### Table of mean nearest-neighbour distance, formation energy and density: crystals of three elements

We calculated mean nearest-neighbour distance, formation energy and density for 9 crystals of three elements with MACE-MPA-0+D3(BJ), running MACE 0.3.16. The values follow.

```
crystal         structure  mean nearest-neighbour distance (Å)  formation energy (eV/atom)  density (g/cm³)
HfSiO4               Ima2                                1.732                       −3.10              3.0
CaTiO3   cubic perovskite                                2.092                       −3.32              3.9
TaAlO4               Cmmm                                1.941                       −3.10              7.2
Zn2SeS         I2_12_12_1                                2.366                       −0.77              4.8
Mg2TeSe              P3m1                                2.622                       −1.01              3.6
ZrPdSn       half-Heusler                                2.737                       −0.78              8.3
ScTaO4               C2/c                                1.948                       −3.36              7.2
BaTiO3               Amm2                                2.074                       −3.32              5.9
LaSc2N3             P-3m1                                2.332                       −1.79              5.7
```

Where the mean nearest-neighbour distance is larger, the formation energy is mostly higher too. CaTiO3 and HfSiO4 go against this tendency. The mean nearest-neighbour distance of CaTiO3 is 2.092 Å and that of HfSiO4 is 1.732 Å, but the formation energy of CaTiO3, −3.32 eV/atom, is lower than that of HfSiO4, −3.10 eV/atom. Mean formation energy: −3.24 eV/atom for the 5 crystals that contain oxygen, −1.09 eV/atom for the others.